We calculate the surface energy and mean nearest-neighbour distance of 9 films with (001) faces with MACE-MPA-0, using MACE 0.3.16, and collect the values in the table below.

| crystal | crystal structure | film | surface energy (J/m²) | mean nearest-neighbour distance (Å) |
|---|---|---|---|---|
| Hg(001) | bcc | 7.6 Å | 0.1 | 3.47 |
| MgPb(001) | Pmma | 5.3 Å | 0.4 | 3.19 |
| Au(001) | fcc | 12.4 Å | 0.9 | 2.93 |
| AgCl(001) | rock salt | 11.2 Å | 0.1 | 2.79 |
| AuSb2(001) | Pa-3 | 10.2 Å | 0.3 | 2.75 |
| NbSi2(001) | I4/mmm | 16.4 Å | 1.9 | 2.64 |
| Ni(001) | fcc | 6.9 Å | 3.2 | 2.46 |
| SnO2(001) | Pbcn | 5.2 Å | 1.2 | 2.03 |
| TaNO(001) | P2_1/c | 7.6 Å | 1.4 | 1.96 |

The table shows a tendency for the surface energy to decrease as the mean nearest-neighbour distance increases. MgPb(001) departs from this tendency: its mean nearest-neighbour distance is larger than that of AgCl(001) (3.19 Å against 2.79 Å), yet its surface energy is higher (0.4 J/m² against 0.1 J/m²).